### Calculated change in volume per atom, distance to the site's neighbours and maximum gap near the Fermi level for magnesium-doped crystals

The table below lists the change in volume per atom, distance to the site's neighbours and maximum gap near the Fermi level of 7 magnesium-doped crystals, as calculated with PBEsol in VASP.

| crystal | crystal structure | defect | change in volume (%) | mean distance to neighbours (Å) | max. gap near the Fermi level (eV) |
|---|---|---|---|---|---|
| YTaO4 | C2/c | Mg-doped, cell of 24 atoms | −1.7 | 2.335 | 3.918 |
| ZnN2O6 | Pa-3 | Mg-doped, cell of 36 atoms | 0.6 | 2.096 | 3.329 |
| ZnS | P6_3mc | Mg-doped, cell of 36 atoms | 0.9 | 2.415 | 2.148 |
| LiAgCl2 | R-3m | Mg-doped, cell of 28 atoms | 1.4 | 2.488 | 2.115 |
| CdS | zinc blende | Mg-doped, cell of 32 atoms | −0.6 | 2.451 | 1.132 |
| Cs2AgBiBr6 | Fm-3m | Mg-doped, cell of 40 atoms | −3.4 | 2.697 | 1.040 |
| Al2SbAs | P-4m2 | Mg-doped, cell of 32 atoms | 0.7 | 2.668 | 0.529 |

Of the crystals listed, Mg-doped Cs2AgBiBr6 has the largest distance to the site's neighbours, 2.697 Å, and Mg-doped ZnN2O6 the smallest, 2.096 Å. On the whole, the crystals with the larger maximum gap near the Fermi level are those with the smaller distance to the site's neighbours. An exception is Mg-doped YTaO4. Its maximum gap near the Fermi level of 3.918 eV exceeds the 3.329 eV of Mg-doped ZnN2O6, but its distance to the site's neighbours, 2.335 Å, is larger than that of Mg-doped ZnN2O6, 2.096 Å.